Elastic constant C12 and elastic constant C44 across crystals of space group P4/mmm

The following table covers 12 crystals of space group P4/mmm and gives their elastic constant C12 and elastic constant C44 as calculated with CHGNet 0.3.0 in the chgnet package.

```
crystal     C12 (GPa)  C44 (GPa)
ZnSnPF             77       5.09
KScSn2O6           80       3.61
SrCoCO2            87      23.97
CaCoCO2            88      25.30
Sr3HfSn2O9         89      59.41
Ba2BiSbO6          89      17.90
NbPbNO2            96      48.20
TiAg2MoO6         102      42.84
BaCoCO2           105      48.72
Ba2VNiO6          110      57.02
BaHfSO2           136      26.21
WMoO6             227      48.77
```

At 227 GPa, the elastic constant C12 of WMoO6 is the highest in the set. ZnSnPF has the lowest, 77 GPa. In general, where the elastic constant C44 is higher, the elastic constant C12 is higher too. Compare Sr3HfSn2O9 and BaHfSO2. The elastic constant C44 of Sr3HfSn2O9 is higher, 59.41 GPa against 26.21 GPa, yet its elastic constant C12 of 89 GPa is lower than the 136 GPa of BaHfSO2.